### Table of elastic constant C12, minimum optical phonon frequency, volume per atom and Young's modulus for crystals of space group I-4m2 that contain silicon

The table below lists the elastic constant C12, minimum optical phonon frequency, volume per atom and Young's modulus of 8 crystals of space group I-4m2 that contain silicon. All values were calculated with SevenNet-0 in SevenNet 0.13.0.

```
crystal     C12 (GPa)  min. optical phonon at Γ (cm⁻¹)  volume per atom (Å³)  Young's modulus (GPa)
HfSiGeSnO8       69.8                           122.27                 11.51                 218.55
NbSi2BiO8        72.1                            96.35                 11.96                 146.83
LuMnCoSi2       114.3                           127.41                 14.76                 142.61
ZrCoNiSi2       131.9                           123.35                 13.73                 133.50
ZrPtRuSi2       140.6                            78.47                 15.86                  50.86
HfCoNiSi2       147.9                           100.07                 13.52                 122.04
HfNiRuSi2       162.8                            99.18                 14.61                 109.59
ZrVIrSi2        177.9                            99.55                 15.54                  82.80
```

The elastic constant C12 is highest for ZrVIrSi2 (177.9 GPa) and lowest for HfSiGeSnO8 (69.8 GPa). In most cases, a higher elastic constant C12 goes together with a lower Young's modulus. A comparison of HfNiRuSi2 with ZrPtRuSi2 runs against this tendency: HfNiRuSi2 has a higher elastic constant C12 (162.8 GPa against 140.6 GPa), and yet its Young's modulus, 109.59 GPa, is higher than the 50.86 GPa of ZrPtRuSi2. The 3 crystals that contain zirconium have a mean elastic constant C12 of 150.1 GPa, compared with 113.4 GPa for the remaining crystals.